Computed minimum direct gap and ionisation energy of films that contain oxygen

Using GPAW 26.7.0 with PW91, the minimum direct gap and ionisation energy were calculated for 16 films that contain oxygen, and the table below presents them side by side. The structures used here were not relaxed with the same method but had been relaxed beforehand with PBEsol.

| crystal | crystal structure | film | minimum direct gap (eV) | ionisation energy (eV) |
|---|---|---|---|---|
| Nb2O5(010) | Pmmn | 12.9 Å | 2.1 | 5.85 |
| TiO2(001) | – | 9 Å, O at the surface | 2.8 | 6.67 |
| HfTiO4(110) | I4_1md | 4.7 Å | 3.8 | 7.89 |
| Bi2SeO2(101) | I4/mmm | 3.7 Å | 1.9 | 4.83 |
| LiTaO3(11-20) | R3c | 7.7 Å | 3.0 | 7.07 |
| ZrTiO4(100) | Pmn2_1 | 7.8 Å | 3.9 | 7.40 |
| SnO2(001) | rutile | 8.0 Å | 0.6 | 6.51 |
| SiO2(10-10) | P3_121 | 10.0 Å | 4.0 | 8.02 |
| TaGaO4(110) | I4_1/amd | 9.1 Å | 3.4 | 7.65 |
| BeO(11-20) | wurtzite | 10.8 Å | 6.0 | 7.39 |
| GeSnO4(010) | Cmmm | 13.1 Å | 0.9 | 7.37 |
| ZnO(001) | rock salt | 14.9 Å | 2.3 | 5.15 |
| LiGaO2(100) | Pna2_1 | 8.1 Å | 2.1 | 5.77 |
| AlGaO3(11-20) | R-3 | 4.9 Å | 2.1 | 6.87 |
| Ga2O3(100) | C2/m | 17.9 Å | 2.3 | 7.10 |
| Ti2SO3(001) | – | 9 Å, S at the surface | 2.2 | 7.22 |

The two ends of the table in ionisation energy are SiO2(10-10), with 8.02 eV, and Bi2SeO2(101), with 4.83 eV, the former having the highest ionisation energy and the latter the lowest ionisation energy. On the whole, the ionisation energy and the minimum direct gap rise together: where the ionisation energy is higher, the minimum direct gap is mostly larger too, with some exceptions. A counterexample is provided by GeSnO4(010), whose ionisation energy of 7.37 eV is higher than the 5.15 eV of ZnO(001), while its minimum direct gap (0.9 eV) is nevertheless smaller than the 2.3 eV of ZnO(001).